Here we summarize PBE calculations in CP2K 2026.2 of the substitution energy and maximum atomic spin moment for 18 point defects in crystals that contain oxygen.

```
crystal,crystal structure,defect,substitution energy (eV),max. spin moment of an atom (μB)
K2TaNbO6,Pmm2,"Hf-doped, cell of 40 atoms",0.4,0.078
LaTi2TaO8,I-4m2,"Ga-doped, cell of 36 atoms",5.8,0.106
HfGe2SnO8,I-4,"Ga-doped, cell of 48 atoms",1.1,0.114
GaPO4,I-4,"Ge-doped, cell of 30 atoms",5.2,0.228
ZnWO4,P2/c,"Cu-doped, cell of 24 atoms",1.8,0.747
AlBO3,R-3c,"Sn-doped, cell of 40 atoms",6.1,0.769
ZrHfTi2O8,Pmm2,"N-doped, cell of 24 atoms",5.4,0.889
TiSiO4,Cmmm,"V-doped, cell of 24 atoms",1.9,0.924
SiGeO4,C222_1,"N-doped, cell of 24 atoms",4.6,0.945
TiO2,Pnma,"V-doped, cell of 24 atoms",2.2,0.957
Li2Si2O5,Ccc2,"V-doped, cell of 36 atoms",1.6,1.025
Zr3HfO8,Pmm2,"V-doped, cell of 48 atoms",3.8,1.042
ZrO2,P4_2/nmc,"V-doped, cell of 24 atoms",3.9,1.046
NaLiNb2O6,R3,"Ru-doped, cell of 40 atoms",6.8,1.872
BaTiO3,Amm2,"Fe-doped, +0.5% biaxial strain in the (001) plane, cell of 30 atoms",6.1,3.187
Ba2SrTi3O9,Cm,"Fe-doped, cell of 30 atoms",6.0,3.574
AlFeBi2O6,R3,"Pb-doped, cell of 30 atoms",0.7,4.128
NbMnO4,Cmmm,"Ti-doped, cell of 24 atoms",-3.4,4.170
```

The maximum atomic spin moment and the substitution energy do not show any clear connection across these crystals. For Pb-doped AlFeBi2O6 and Ti-doped NbMnO4, the maximum atomic spin moment hardly differs (4.128 μB against 4.170 μB), whereas the substitution energy does (0.7 eV against -3.4 eV).